Ionisation energy, energy above the bulk, mean nearest-neighbour distance and electron affinity of sheets that contain iodine

Here we collect 9 sheets that contain iodine. For each, the ionisation energy, energy above the bulk, mean nearest-neighbour distance and electron affinity were calculated with PBE+D3(BJ), using the unnamed code.

\begin{tabular}{lrrrrr}
\hline
crystal & form & ionisation energy (eV) & energy above the bulk (J/m²) & mean nearest-neighbour distance (Å) & electron affinity (eV) \\
\hline
PbI2 & single layer & 6.33 & 0.20 & 3.2454 & 3.74 \\
CaCdI4 & single layer & 6.52 & 0.21 & 3.0407 & 4.06 \\
Y2GeI2 & 3 layers & 4.48 & 0.26 & 2.9785 & 4.38 \\
MgCdI4 & single layer & 6.26 & 0.22 & 2.9413 & 3.96 \\
SrIF & single layer & 6.72 & 0.28 & 2.8100 & 2.11 \\
TiCrI6 & single layer & 4.75 & 0.28 & 2.7436 & 4.71 \\
CrI3 & single layer & 5.67 & 0.27 & 2.7151 & 4.39 \\
LaYI2O2 & single layer & 6.34 & 0.31 & 2.6471 & 2.76 \\
NbI2O & 3 layers & 5.20 & 0.30 & 2.3444 & 4.43 \\
\hline
\end{tabular}

- PbI2 has the largest mean nearest-neighbour distance of the table, 3.2454 Å. At the other end is NbI2O, with 2.3444 Å.
- Crystals with a higher energy above the bulk mostly have a smaller mean nearest-neighbour distance, although this is a tendency rather than a strict rule.
- Compare SrIF with CrI3. Although the energy above the bulk of SrIF (0.28 J/m²) is higher than that of CrI3 (0.27 J/m²), the mean nearest-neighbour distance of SrIF (2.8100 Å) is larger than that of CrI3 (2.7151 Å).